# Longitudinal speed of sound, transverse speed of sound and volume per atom of crystals of two elements

Listed here are 6 crystals of two elements, each with its longitudinal speed of sound, transverse speed of sound and volume per atom as calculated in VASP at the rSCAN level.

| crystal | longitudinal speed of sound (km/s) | transverse speed of sound (km/s) | volume per atom (Å³) |
|---|---|---|---|
| GeO2 (rutile) | 8.676 | 4.9 | 9.39 |
| SiC (zinc blende) | 12.454 | 8.0 | 10.28 |
| CdO (rock salt) | 5.223 | 2.6 | 13.12 |
| TiPd3 (Cu3Au type) | 5.632 | 3.0 | 14.76 |
| Si2Ge (I4_1/amd) | 7.211 | 4.4 | 20.94 |
| BaTe (rock salt) | 3.308 | 1.9 | 44.50 |

There is a general tendency for the volume per atom to be smaller in crystals whose transverse speed of sound is higher, with some exceptions. Si2Ge and CdO break the pattern: Si2Ge has the higher transverse speed of sound of the two (4.4 km/s versus 2.6 km/s), and still its volume per atom (20.94 Å³) is larger than that of CdO (13.12 Å³). The largest volume per atom in the table belongs to BaTe (44.50 Å³), and the smallest to GeO2 (9.39 Å³).